**Calculated minimum direct gaps of crystals that contain tin**

What follows is a table of minimum direct gaps for 8 crystals that contain tin, computed with GPAW 26.7.0 at the PBE+D3(BJ) level. Structural relaxation was done in a separate, earlier step with r2SCAN+D3(BJ), and the values here were computed on the resulting structures. Unlike the other columns, the mean atomic mass is not calculated in these runs. It is derived from the formula alone.

| crystal | structure | minimum direct gap (eV) | mean atomic mass (u) |
|---|---|---|---|
| SnS2 | Fd-3m | 1.32 | 60.94 |
| SnS2 | I-42d | 1.87 | 60.94 |
| SnO2 | P6_3mc | 1.71 | 50.24 |
| SnS2 | P6_3mc | 1.61 | 60.94 |
| Sn2SeS3 | C2/m | 1.18 | 68.76 |
| SnSe2 | P6_3mc | 0.79 | 92.22 |
| SnCl4 | P2/c | 2.27 | 52.10 |
| SnS2 | CdI2 type | 1.85 | 60.94 |

- The minimum direct gap ranges from 0.79 eV for SnSe2 up to 2.27 eV for SnCl4.
- A higher mean atomic mass mostly goes together with a smaller minimum direct gap in this set, with some exceptions.
- An example that runs the other way is SnS2 (I-42d), whose mean atomic mass of 60.94 u is higher than the 50.24 u of SnO2, while its minimum direct gap, 1.87 eV, is larger than the 1.71 eV found for SnO2.